Calculated values only: net spin moment per atom and density of states near the Fermi level of 16 crystals that contain iridium, obtained with SIESTA 5.4.2 at the PBE level. Structures used here were first relaxed at the PBEsol level.

| crystal | net moment per atom (μB) | DOS within 0.2 eV of the Fermi level (states/eV per atom) |
|---|---|---|
| FeCoPdIr (Pmmm) | 1.307 | 1.076 |
| MnCoNi5Ir (Pmmm) | 1.063 | 1.231 |
| CrFeIr4Ge2 (R-3m) | 0.896 | 0.807 |
| Co3IrRu (I4mm) | 0.889 | 1.241 |
| Co2PtIr (I-4m2) | 0.863 | 1.467 |
| CoAgIr (Imm2) | 0.708 | 0.871 |
| FeNi3Ir3Ge (P4mm) | 0.461 | 0.996 |
| IrRu (Cmmm) | 0.441 | 1.477 |
| Ba2SrIrO6 (Fm-3m) | 0.238 | 0.374 |
| Ba2LaIrO6 (R-3) | 0.200 | 0.357 |
| CoIr5Si2Ge (Pm) | 0.166 | 0.764 |
| Cs2IrCl6 (Fm-3m) | 0.111 | 0.744 |
| Ti4FeCuIr2 (R-3m) | 0.072 | 0.718 |
| Al4Co2NiIr (Pmmm) | 0.061 | 0.462 |
| Al3Co2Ir (P4/mmm) | 0.050 | 0.377 |
| Al5CoCuIrRu2 (Pm) | 0.020 | 0.312 |

The net spin moment per atom mostly follows the density of states near the Fermi level: the higher the one, the larger the other, with some exceptions. IrRu and CrFeIr4Ge2 go against this: IrRu has the higher density of states near the Fermi level (1.477 states/eV per atom against 0.807 states/eV per atom), yet its net spin moment per atom is smaller, 0.441 μB against 0.896 μB. Splitting the table, the 3 crystals that contain aluminium give a mean density of states near the Fermi level of 0.384 states/eV per atom, and the remaining ones 0.933 states/eV per atom. Some of these crystals exist only on paper. Calculations like these cannot say which ones can be made.